For 12 crystals of the CsCl type, the table lists Fermi velocity and density of states near the Fermi level. These are calculated values, obtained with r2SCAN in VASP 6.6.1.

\begin{tabular}{lrr}
\hline
crystal & mean Fermi velocity (×10⁵ m/s) & DOS within 0.2 eV of the Fermi level (states/eV per atom) \\
\hline
CdAu & 15.820 & 0.2 \\
LiBi & 14.976 & 0.3 \\
CuSn & 13.454 & 0.4 \\
PtSn & 7.510 & 0.5 \\
SrIn & 8.461 & 0.5 \\
TiRe & 6.050 & 0.8 \\
BeCo & 3.739 & 0.9 \\
NaS & 5.163 & 0.9 \\
ZrRh & 5.794 & 0.9 \\
ZrAu & 3.551 & 1.4 \\
NiMo & 3.451 & 1.4 \\
CaY & 2.305 & 1.6 \\
\hline
\end{tabular}

Of all the crystals here, CaY has the highest density of states near the Fermi level (1.6 states/eV per atom) and CdAu the lowest (0.2 states/eV per atom). The table suggests that the Fermi velocity tends to be lower in crystals whose density of states near the Fermi level is higher, at least as a rule.